### Computed Debye temperature, elastic constant C12, longitudinal speed of sound and minimum optical phonon frequency for selected crystals of three elements

The values in the table were not taken from experiment but calculated with EAM in LAMMPS: they gave the Debye temperature, elastic constant C12, longitudinal speed of sound and minimum optical phonon frequency of 10 crystals of three elements.

\begin{tabular}{lrrrrr}
\hline
crystal & structure & elastic Debye temperature (K) & C12 (GPa) & longitudinal speed of sound (km/s) & min. optical phonon at Γ (cm⁻¹) \\
\hline
Fe2NiPt & I4/mmm & 277 & 164.10 & 4.260 & 137.79 \\
Co3Cu3Pt2 & P4mm & 291 & 155.82 & 4.281 & 88.15 \\
TaPtMo2 & P4\_2/mmc & 335 & 153.12 & 5.088 & 87.34 \\
Fe2Ni3Pt3 & P-4m2 & 276 & 178.39 & 4.226 & 87.27 \\
AlCuAg & P3m1 & 308 & 95.32 & 4.874 & 77.65 \\
Fe4CoNi5 & P4/mmm & 389 & 44.03 & 5.139 & 64.14 \\
Ti2Cu2Ag & R3m & 288 & 79.45 & 4.534 & 54.23 \\
CoCu2Ag2 & R3m & 274 & 99.09 & 4.323 & 47.97 \\
Fe4CoPt5 & P4/mmm & 274 & 146.93 & 4.270 & 41.04 \\
CoNi4Pd5 & P-6m2 & 303 & 141.68 & 4.610 & 27.56 \\
\hline
\end{tabular}

On the whole, the elastic constant C12 was lower where the longitudinal speed of sound was higher. For TaPtMo2 compared with Ti2Cu2Ag, the tendency was reversed. The longitudinal speed of sound was 5.088 km/s against 4.534 km/s, while the elastic constant C12 was 153.12 GPa against 79.45 GPa, so TaPtMo2 had the higher longitudinal speed of sound and still the higher elastic constant C12. Averaged over the 5 crystals that contain platinum, the elastic constant C12 was 159.67 GPa. The remaining crystals averaged 91.91 GPa. At one end of the range stood Fe2Ni3Pt3, with an elastic constant C12 of 178.39 GPa, the highest elastic constant C12 in the table. At the other end stood Fe4CoNi5, with 44.03 GPa.